### Table of crystals that contain zinc with effective electron mass and density

Here are 13 crystals that contain zinc with their effective electron mass and density. These values come from PBE+D3(BJ) calculations run in SIESTA.

| crystal | structure | electron mass (mₑ) | density (g/cm³) |
|---|---|---|---|
| MgZn6CdS8 | P-42m | 0.179 | 3.914 |
| Mg7ZnO8 | P2/m | 0.333 | 3.962 |
| Ba3ZnP2S | P4/mmm | 0.392 | 4.156 |
| MgZnO2 | P-4m2 | 0.257 | 4.176 |
| Na2Zn2SeC | P4mm | 0.119 | 4.447 |
| MgZn3Te2S2 | P3m1 | 0.137 | 4.463 |
| Mg2Zn2Te3Se | Pm | 0.125 | 4.609 |
| ZnIn2S4 | spinel | 0.122 | 4.642 |
| MgZn3O4 | Amm2 | 0.229 | 4.678 |
| MgZn3Te4 | Pmm2 | 0.107 | 5.002 |
| MgZn2CdTe4 | Cm | 0.107 | 5.253 |
| Zn3CdO4 | Cm | 0.102 | 5.857 |
| ZnGeN2 | Pna2_1 | 0.175 | 5.946 |

On the whole, effective electron mass and density move in opposite directions here. Where the effective electron mass is larger, the density is usually lower. MgZn3O4 and Na2Zn2SeC go against the trend. The effective electron mass is larger for MgZn3O4 (0.229 mₑ versus 0.119 mₑ), but the density of MgZn3O4 (4.678 g/cm³) is higher than that of Na2Zn2SeC (4.447 g/cm³).

If you take the 4 entries that contain tellurium, their effective electron mass averages 0.119 mₑ. For the others the average is 0.212 mₑ. In this set, Ba3ZnP2S has the largest effective electron mass, 0.392 mₑ, and Zn3CdO4 the smallest, 0.102 mₑ.